Listed are 13 crystals that contain nitrogen. For each, band gap, effective electron mass and volume per atom were calculated with SCAN, using VASP 6.6.1.

<table>
<tr><th>crystal</th><th>band gap (eV)</th><th>electron mass (mₑ)</th><th>volume per atom (Å³)</th></tr>
<tr><td>SrTaNO2 (P4mm)</td><td>1.786</td><td>0.5</td><td>13.5</td></tr>
<tr><td>YScGa2N4 (I-4)</td><td>2.871</td><td>0.5</td><td>13.7</td></tr>
<tr><td>Y2Sc5InN8 (C222)</td><td>0.890</td><td>0.3</td><td>12.4</td></tr>
<tr><td>YGa3InN5 (Imm2)</td><td>1.159</td><td>0.4</td><td>11.1</td></tr>
<tr><td>In3BN4 (P3m1)</td><td>0.377</td><td>0.1</td><td>13.2</td></tr>
<tr><td>Sc3Al2GaN6 (Cm)</td><td>2.691</td><td>0.8</td><td>12.1</td></tr>
<tr><td>In5BN6 (P31m)</td><td>0.376</td><td>0.1</td><td>13.4</td></tr>
<tr><td>YAl3In4N8 (Cm)</td><td>1.305</td><td>0.2</td><td>13.7</td></tr>
<tr><td>Y3Al3Ga2N8 (Pm)</td><td>1.716</td><td>0.3</td><td>13.1</td></tr>
<tr><td>Y2Sc5AlN8 (C222)</td><td>0.573</td><td>0.3</td><td>11.9</td></tr>
<tr><td>ZrSi4GeN8 (F-43m)</td><td>3.288</td><td>0.3</td><td>9.4</td></tr>
<tr><td>BaHfN2O8 (P-3m1)</td><td>3.702</td><td>0.7</td><td>13.2</td></tr>
<tr><td>HfSn2N4 (P2_1/m)</td><td>1.207</td><td>0.3</td><td>16.3</td></tr>
</table>

Volume per atom: maximum 16.3 Å³ for HfSn2N4, minimum 9.4 Å³ for ZrSi4GeN8. Volume per atom and effective electron mass show no clear relation in this table. With volume per atom values of 13.4 Å³ and 13.2 Å³, In5BN6 and BaHfN2O8 are close in volume per atom. Their effective electron mass differs clearly: 0.1 mₑ against 0.7 mₑ.

These calculations do not show whether all of these crystals can be made. Some exist only on paper.